Volume per atom and density of states near the Fermi level of crystals of space group I4/mmm

Calculation setup: BEEF-vdW, code VASP. The table gives volume per atom and density of states near the Fermi level for 10 crystals of space group I4/mmm.

| crystal | volume per atom (Å³) | DOS within 0.2 eV of the Fermi level (states/eV per atom) |
|---|---|---|
| HfV3N4 | 9.65 | 0.91 |
| Ni8W | 11.48 | 1.27 |
| Hf2TaC3 | 12.04 | 0.21 |
| ZrHf2C3 | 12.73 | 0.14 |
| P2SeO2 | 13.15 | 0.11 |
| Ru8W | 14.23 | 1.21 |
| V3Pd2 | 14.36 | 0.92 |
| CuPt2 | 14.75 | 1.26 |
| Ba2NbO4 | 16.54 | 0.45 |
| NbAu2 | 18.12 | 0.80 |

Sorted by density of states near the Fermi level, the volume per atom values are scattered without a clear pattern. The highest density of states near the Fermi level in the table belongs to Ni8W (1.27 states/eV per atom), the lowest to P2SeO2 (0.11 states/eV per atom).